# Point defects in crystals that contain yttrium: maximum atomic spin moment and maximum gap near the Fermi level

The table below lists maximum atomic spin moment and maximum gap near the Fermi level for 6 point defects in crystals that contain yttrium. All values were calculated with r2SCAN+rVV10 in VASP 6.6.1. Geometry relaxation was done with a different method, r2SCAN, before these calculations.

| crystal | crystal structure | defect | max. spin moment of an atom (μB) | max. gap near the Fermi level (eV) |
|---|---|---|---|---|
| YTaSi2O8 | I-4 | Si vacancy (site 1 of 2), cell of 23 atoms | 0.7 | 2.2 |
| YNbO4 | C2/c | 12.5% N | 0.5 | 2.0 |
| YHSe | P-6m2 | Bi-doped, cell of 24 atoms | 0.3 | 1.7 |
| YBi2ClO4 | P4/mmm | S-doped, cell of 32 atoms | 0.4 | 1.2 |
| YClO | P4/nmm | Li interstitial, cell of 25 atoms | 0.1 | 4.7 |
| LuYTa2O8 | C2 | 12.5% F | 0.6 | 3.6 |

The Li interstitial in YClO has the largest maximum gap near the Fermi level in the table, at 4.7 eV. S-doped YBi2ClO4 has the smallest, at 1.2 eV. There is no clear trend between the maximum atomic spin moment and the maximum gap near the Fermi level here.